This table brings together 6 crystals that contain germanium and their minimum direct gaps. The numbers come from PBEsol calculations run in SIESTA. For the geometry, we relied on structures that had already been relaxed with rev-vdW-DF2. Unlike the other columns, the mean atomic mass needs no calculation: it comes straight from the formula.

| crystal | structure | mean atomic mass (u) | minimum direct gap (eV) |
|---|---|---|---|
| GeBiSb3Te7 | P3m1 | 128 | 0.2 |
| GeSb2Se4 | R3m | 90 | 0.3 |
| ScGeSb3Te7 | P3m1 | 115 | 0.4 |
| YGe2SbTe5 | P3m1 | 110 | 0.5 |
| GaGe2SbS5 | P3m1 | 55 | 0.6 |
| GeSnS3 | P2_1/c | 58 | 1.5 |

A larger minimum direct gap mostly goes with a lower mean atomic mass in this table, although the trend is not strict. Not every crystal fits, though. ScGeSb3Te7 has a larger minimum direct gap than GeSb2Se4 (0.4 eV against 0.3 eV), yet a higher mean atomic mass (115 u against 90 u). On average, the minimum direct gap is 0.4 eV for the 3 crystals that contain tellurium and 0.8 eV for the rest.